**Table of formation energy, volume per atom and density for crystals that contain zirconium**

Here the calculated formation energy, volume per atom and density are shown for 10 crystals that contain zirconium. The values come from rMS-RPBEl calculations carried out in VASP 6.6.1.

| crystal | formation energy (eV/atom) | volume per atom (Å³) | density (g/cm³) |
|---|---|---|---|
| Zr2HfTiS6O2 (C2) | -1.6093 | 22.956 | 3.8 |
| Zr2HfTiS8 (C222) | -1.3063 | 23.872 | 3.9 |
| ZrS2 (Pca2_1) | -1.3920 | 20.465 | 4.2 |
| Zr2HfTiS4O4 (C2) | -2.0794 | 18.691 | 4.4 |
| Zr2HfTiS2O6 (C2) | -2.5443 | 17.071 | 4.6 |
| Zr2HfTiO8 (C222) | -3.2288 | 13.750 | 5.4 |
| Zr3Al3NiCu2 (P-62m) | -0.5578 | 16.388 | 6.1 |
| Zr3Al3Cu2Rh (P-62m) | -0.6269 | 16.900 | 6.4 |
| Zr3Al3Cu2Pt (P-62m) | -0.7024 | 17.023 | 7.3 |
| Ba2ZrTaO6 (Fm-3m) | -2.9411 | 14.540 | 7.3 |

The volume per atom mostly runs against the density, so that a higher density tends to come with a smaller volume per atom. Zr2HfTiO8 and Zr3Al3Cu2Pt are one counterexample. The density of Zr3Al3Cu2Pt (7.3 g/cm³) is higher than that of Zr2HfTiO8 (5.4 g/cm³), but the volume per atom of Zr3Al3Cu2Pt (17.023 Å³) is larger than that of Zr2HfTiO8 (13.750 Å³). That Zr3Al3Cu2Pt is denser than Zr2HfTiO8 while having the larger volume per atom follows from the masses involved. The mean atomic mass is 75 u for Zr3Al3Cu2Pt and 45 u for Zr2HfTiO8, and because density is mean atomic mass over volume per atom, the heavier atoms of Zr3Al3Cu2Pt make it the denser one.